Calculated density of states near the Fermi level, mean nearest-neighbour distance and density for crystals that contain vanadium

The table lists the density of states near the Fermi level, mean nearest-neighbour distance and density of 15 crystals that contain vanadium, calculated with PBE in CP2K. The mean atomic mass in the table is not a calculated result but follows directly from the formula.

| crystal | mean atomic mass (u) | DOS within 0.2 eV of the Fermi level (states/eV per atom) | mean nearest-neighbour distance (Å) | density (g/cm³) |
|---|---|---|---|---|
| VWCS (R3m) | 69.71 | 0.756 | 2.19 | 9.36 |
| VMoC2 (R-3m) | 42.73 | 0.580 | 2.11 | 7.32 |
| Ti2VCN2 (I4/mmm) | 31.12 | 0.421 | 2.09 | 5.46 |
| VWO5 (I4mm) | 44.97 | 0.327 | 1.83 | 4.47 |
| ZrVN2 (Pmmn) | 42.55 | 0.515 | 2.15 | 6.84 |
| ZrVSi2 (P4/mmm) | 49.58 | 0.784 | 2.58 | 4.75 |
| VRe3 (Cmmm) | 152.39 | 0.923 | 2.61 | 17.40 |
| Ta2VCN2 (P3m1) | 75.48 | 0.494 | 2.17 | 12.11 |
| ZrHfVN3 (Imm2) | 60.45 | 0.413 | 2.01 | 8.87 |
| VPbSeO2 (P4/mmm) | 73.82 | 0.353 | 2.27 | 7.53 |
| VWN2 (P-6m2) | 65.70 | 0.494 | 2.13 | 11.45 |
| NbVC2 (P4/mmm) | 41.97 | 0.529 | 2.17 | 6.74 |
| Ti2VCN2 (P3m1) | 31.12 | 0.467 | 2.10 | 5.46 |
| VMoN2 (P6_3/mmc) | 43.73 | 0.305 | 2.12 | 7.68 |
| Ti2VSi5Ge (I4mm) | 39.97 | 0.679 | 2.63 | 4.66 |

The highest density of states near the Fermi level belongs to VRe3, at 0.923 states/eV per atom, while VMoN2 has the lowest, at 0.305 states/eV per atom. As a tendency, the density of states near the Fermi level increases with the mean nearest-neighbour distance, so crystals with a larger mean nearest-neighbour distance mostly show a higher density of states near the Fermi level.

VPbSeO2 goes against this tendency: its mean nearest-neighbour distance is larger than that of VMoC2 (2.27 Å against 2.11 Å), yet its density of states near the Fermi level is lower (0.353 states/eV per atom against 0.580 states/eV per atom). A similar mean nearest-neighbour distance does not mean a similar density of states near the Fermi level here: VMoC2 and VMoN2 have 2.11 Å and 2.12 Å, but 0.580 states/eV per atom and 0.305 states/eV per atom.